## Computed values for crystals of space group P-1 that contain oxygen: volume per atom and lattice parameter b

The following data cover 9 crystals of space group P-1 that contain oxygen. Their volume per atom and lattice parameter b were calculated with PBE, using the unnamed plane-wave code.

```
crystal      volume per atom (Å³)   b (Å)
In2AsO5                      13.9  6.5838
Gd4Lu3ScO12                  13.7  5.8902
Gd4LuSc3O12                  13.1  5.8140
Cu4P2O9                      12.2  7.8808
HfTiTaNbO8                   12.0  5.7277
NaNbH3O                      11.9  5.1457
La2MnSiO6                    11.9  5.4802
CaGe2O5                      11.9  5.5943
Y4Ti3NiO12                   11.6  5.6907
```

The volume per atom ranges from 11.6 Å³ for Y4Ti3NiO12 to 13.9 Å³ for In2AsO5. On the whole, a larger volume per atom goes with a larger lattice parameter b. Compare Gd4Lu3ScO12 with Cu4P2O9: the volume per atom is 13.7 Å³ for Gd4Lu3ScO12 and 12.2 Å³ for Cu4P2O9, so larger for Gd4Lu3ScO12, whereas the lattice parameter b of Gd4Lu3ScO12, 5.8902 Å, is smaller than that of Cu4P2O9, 7.8808 Å.